Crystals that contain germanium: elastic constant C33 and maximum zone-centre phonon frequency without LO shift

Here we have 14 crystals that contain germanium, and for each one the elastic constant C33 and maximum zone-centre phonon frequency without LO shift were calculated with PBE+D3(BJ), using CP2K.

```json
[
  {"crystal": "ZnGeN2", "structure": "R3m", "C33 (GPa)": 304.34, "max. phonon at Γ, no LO shift (cm⁻¹)": 738.7},
  {"crystal": "SrCaGe2O6", "structure": "P4/mmm", "C33 (GPa)": 291.17, "max. phonon at Γ, no LO shift (cm⁻¹)": 731.9},
  {"crystal": "Ge3C", "structure": "P3m1", "C33 (GPa)": 227.34, "max. phonon at Γ, no LO shift (cm⁻¹)": 637.2},
  {"crystal": "ZnGeN2", "structure": "P-6m2", "C33 (GPa)": 85.98, "max. phonon at Γ, no LO shift (cm⁻¹)": 636.3},
  {"crystal": "SrGe2PbO6", "structure": "P4/mmm", "C33 (GPa)": 263.57, "max. phonon at Γ, no LO shift (cm⁻¹)": 634.2},
  {"crystal": "GeSn2C", "structure": "P-4m2", "C33 (GPa)": 112.74, "max. phonon at Γ, no LO shift (cm⁻¹)": 458.6},
  {"crystal": "GePbP2", "structure": "R3m", "C33 (GPa)": 38.78, "max. phonon at Γ, no LO shift (cm⁻¹)": 412.0},
  {"crystal": "GeSnP2", "structure": "R3m", "C33 (GPa)": 31.89, "max. phonon at Γ, no LO shift (cm⁻¹)": 410.3},
  {"crystal": "SiGe9", "structure": "I-4m2", "C33 (GPa)": 111.69, "max. phonon at Γ, no LO shift (cm⁻¹)": 385.7},
  {"crystal": "GeSeS", "structure": "P3m1", "C33 (GPa)": 34.03, "max. phonon at Γ, no LO shift (cm⁻¹)": 351.0},
  {"crystal": "CdGeCl6", "structure": "R3", "C33 (GPa)": 21.94, "max. phonon at Γ, no LO shift (cm⁻¹)": 293.6},
  {"crystal": "Ge3Pb", "structure": "P3m1", "C33 (GPa)": 94.52, "max. phonon at Γ, no LO shift (cm⁻¹)": 240.4},
  {"crystal": "Ba3Ge2", "structure": "P4_32_12", "C33 (GPa)": 58.16, "max. phonon at Γ, no LO shift (cm⁻¹)": 178.1},
  {"crystal": "RbGeIBr2", "structure": "P4/mmm", "C33 (GPa)": 54.04, "max. phonon at Γ, no LO shift (cm⁻¹)": 76.9}
]
```

There is a tendency here: where the elastic constant C33 is higher, the maximum zone-centre phonon frequency without LO shift is usually higher too. Compare Ge3Pb with GePbP2. The elastic constant C33 is higher for Ge3Pb (94.52 GPa against 38.78 GPa), but the maximum zone-centre phonon frequency without LO shift of Ge3Pb is lower (240.4 cm⁻¹ against 412.0 cm⁻¹).